# Density, mean nearest-neighbour distance and density of states near the Fermi level of crystals that contain tantalum

Calculated values of density, mean nearest-neighbour distance and density of states near the Fermi level for 10 crystals that contain tantalum follow. Method: HSEsol. Program: the unnamed code. Unlike the other columns, the mean atomic mass comes from the formula alone.

```
crystal             density (g/cm³)  mean nearest-neighbour distance (Å)  DOS within 0.2 eV of the Fermi level (states/eV per atom)  mean atomic mass (u)
TaS (NiAs type)                11.9                               2.4872                                                       0.46                 106.5
HfTaWC3 (Imm2)                 14.7                               2.2027                                                       0.27                  96.6
TaW2CN2 (Cm)                   16.0                               2.1640                                                       0.26                  98.1
TiTa2NbN4 (Pmm2)               11.3                               2.1792                                                       0.36                  69.8
Ta6Si2Ge (P-62m)               13.9                               2.6106                                                       0.69                 134.9
HfTaNbC3 (Imm2)                12.0                               2.2303                                                       0.24                  81.4
Ta2C (CdI2 type)               15.3                               2.1716                                                       0.20                 124.6
Ti2TaSi4Ge2 (C222)              6.9                               2.5447                                                       0.23                  59.4
HfTaMoC3 (Imm2)                12.4                               2.2036                                                       0.31                  81.9
Ta2NbVN4 (Pmm2)                11.7                               2.1455                                                       0.03                  70.2
```

The density ranges from 6.9 g/cm³ for Ti2TaSi4Ge2 to 16.0 g/cm³ for TaW2CN2. A higher mean atomic mass tends to go with a higher density. Ta6Si2Ge and TaW2CN2 run against the tendency. Ta6Si2Ge has the higher mean atomic mass, 134.9 u against 98.1 u, yet the lower density, 13.9 g/cm³ against 16.0 g/cm³. More room per atom makes Ta6Si2Ge the less dense crystal: 16.1 Å³, compared with 10.2 Å³ for TaW2CN2. This more than offsets its heavier atoms. The same reversal holds for TaS relative to HfTaWC3: a higher mean atomic mass (106.5 u against 96.6 u) together with a lower density (11.9 g/cm³ against 14.7 g/cm³). Compared with HfTaWC3, TaS has heavier atoms yet a lower density. The cause is its larger volume per atom, 14.8 Å³ against 10.9 Å³. Mean density: 14.1 g/cm³ for the 5 crystals that contain carbon, 11.1 g/cm³ for the rest. Such calculations leave open whether all of these crystals can be made, and some have never existed beyond paper.